Calculated minimum direct gap and mean nearest-neighbour distance of crystals that contain nitrogen

Table contents: minimum direct gap and mean nearest-neighbour distance of 10 crystals that contain nitrogen, from r2SCAN calculations performed with the unnamed code.

| crystal | minimum direct gap (eV) | mean nearest-neighbour distance (Å) |
|---|---|---|
| Si3Ge3N8 (Cc) | 3.97 | 1.751 |
| La2Sc2Ga2InN7 (Imm2) | 0.85 | 2.212 |
| Y6AlGaN8 (C2/m) | 1.22 | 2.329 |
| LaZrNO2 (Pmma) | 1.74 | 2.158 |
| Zr2N2O (C2/m) | 2.41 | 2.141 |
| YIn4N5 (I4/mmm) | 0.53 | 2.293 |
| Y2GaInN4 (R-3m) | 2.23 | 2.322 |
| KCSN (Pbcm) | 4.55 | 1.737 |
| AlGa6InN8 (Pm) | 1.91 | 1.940 |
| MnSiN2 (Pna2_1) | 2.73 | 1.828 |

KCSN has the largest minimum direct gap in the table (4.55 eV), and YIn4N5 has the smallest minimum direct gap (0.53 eV). The data show a general trend of minimum direct gap falling with increasing mean nearest-neighbour distance. Compared with YIn4N5, Y6AlGaN8 has a larger mean nearest-neighbour distance (2.329 Å against 2.293 Å), while its minimum direct gap is larger (1.22 eV against 0.53 eV). Y2GaInN4 and La2Sc2Ga2InN7 also depart from the trend. Y2GaInN4 has the larger mean nearest-neighbour distance (2.322 Å against 2.212 Å), but its minimum direct gap is larger than that of La2Sc2Ga2InN7 (2.23 eV against 0.85 eV). Mean minimum direct gap: 1.38 eV for the 4 crystals that contain indium, 2.77 eV for the rest.